Table of density and mean nearest-neighbour distance for crystals of space group Cm that contain oxygen

Listed below are 14 crystals of space group Cm that contain oxygen together with their density and mean nearest-neighbour distance. All values were calculated with PBE using SIESTA 5.4.2. Not all of these crystals are necessarily possible to make. Calculations of this kind cannot show this, and some of the crystals exist only on paper.

| crystal | density (g/cm³) | mean nearest-neighbour distance (Å) |
|---|---|---|
| ZrSn2Pb3O9 | 8.2 | 2.152 |
| LaLu5Sc2O12 | 7.9 | 2.139 |
| LaLu5ScAlO12 | 7.8 | 2.055 |
| Bi3SbPClO4 | 7.5 | 2.390 |
| HfZn2SnO6 | 6.8 | 1.991 |
| HfTiNb2O8 | 5.8 | 1.992 |
| BaCaZrNbO6 | 5.4 | 2.167 |
| ScInO3 | 5.3 | 2.089 |
| Al2GaInO6 | 5.0 | 1.894 |
| ScGaO3 | 4.7 | 1.973 |
| Na3Cu5O4 | 4.3 | 1.976 |
| MgTi2ZnO6 | 3.9 | 1.871 |
| ScAlO3 | 3.6 | 1.912 |
| Cs2NaLiH4O4 | 2.9 | 1.485 |

A tendency can be seen for the mean nearest-neighbour distance to be larger in crystals whose density is higher. LaLu5ScAlO12 and BaCaZrNbO6 go against this. Although the density of LaLu5ScAlO12 (7.8 g/cm³) is higher than that of BaCaZrNbO6 (5.4 g/cm³), a smaller mean nearest-neighbour distance is obtained for LaLu5ScAlO12: 2.055 Å against 2.167 Å. Among the listed crystals, the density is highest for ZrSn2Pb3O9, at 8.2 g/cm³, and lowest for Cs2NaLiH4O4, at 2.9 g/cm³. Down the group, the density is found to increase at each step (ScAlO3 3.6 g/cm³, ScGaO3 4.7 g/cm³, ScInO3 5.3 g/cm³).